Here you will find 6 point defects in crystals that contain ruthenium with their outward shift of the neighbours and maximum atomic spin moment, each value calculated using PBEsol as implemented in VASP.

| crystal | crystal structure | defect | mean outward shift of neighbours (Å) | max. spin moment of an atom (μB) |
|---|---|---|---|---|
| TiRuTe | half-Heusler | Ti vacancy, cell of 23 atoms | 0.05 | 0.259 |
| Co2NiRuSi8 | I4/mmm | Co-on-Si antisite, cell of 24 atoms | -0.01 | 0.331 |
| Y2CoRu3 | R-3m | Ru-on-Co antisite, cell of 24 atoms | 0.04 | 0.771 |
| Al4CoRu | R-3m | Co-on-Al antisite (10-fold site), cell of 24 atoms | -0.04 | 1.227 |
| Al4CoNiRu2 | R-3m | Co-on-Al antisite (8-fold site), cell of 32 atoms | -0.01 | 1.696 |
| Al4Co3Ru | P4/mmm | Co-on-Al antisite (8-fold site), cell of 32 atoms | -0.02 | 1.733 |

The maximum atomic spin moment spans a range from 0.259 μB for the Ti vacancy in TiRuTe up to 1.733 μB for the Co-on-Al antisite in Al4Co3Ru, which mark the smallest and largest values in the set. The outward shift of the neighbours mostly runs against the maximum atomic spin moment. Crystals whose maximum atomic spin moment is larger generally show a smaller outward shift of the neighbours.

There are exceptions, the Ru-on-Co antisite in Y2CoRu3 among them. Its maximum atomic spin moment (0.771 μB) is larger than that of the Co-on-Si antisite in Co2NiRuSi8 (0.331 μB), while its outward shift of the neighbours (0.04 Å) is larger than that of the Co-on-Si antisite in Co2NiRuSi8 (-0.01 Å). If you separate out the 3 crystals that contain aluminium, their mean maximum atomic spin moment comes to 1.552 μB. The remaining crystals have a mean of 0.454 μB.